For 6 point defects in crystals that contain aluminium, the outward shift of the neighbours, maximum shift of a host atom and gap between filled and empty levels given below were obtained from PBE calculations performed in VASP 6.6.1.

| crystal | crystal structure | defect | mean outward shift of neighbours (Å) | max. shift of a host atom (Å) | gap between filled and empty levels (eV) |
|---|---|---|---|---|---|
| Al2AsP | R3m | As-on-P antisite, cell of 28 atoms | 0.066 | 0.068 | 1.416 |
| Al4InAs2P3 | R3m | As-on-P antisite (next to 4 Al), cell of 40 atoms | 0.059 | 0.073 | 1.286 |
| ScAlN2 | C2/m | Al-on-Sc antisite, +1% biaxial strain in the (11-20) plane, cell of 36 atoms | -0.085 | 0.090 | 1.035 |
| AlGa5Sb3P3 | P3m1 | Sb-on-P antisite (site 3 of 3), cell of 36 atoms | 0.203 | 0.260 | 0.000 |
| MgAlInO4 | R3m | In vacancy, cell of 27 atoms | 0.224 | 0.354 | 0.000 |
| AlIn2As3 | I-4m2 | In vacancy, cell of 29 atoms | -0.339 | 0.434 | 0.000 |

A larger maximum shift of a host atom generally goes with a smaller gap between filled and empty levels in this set.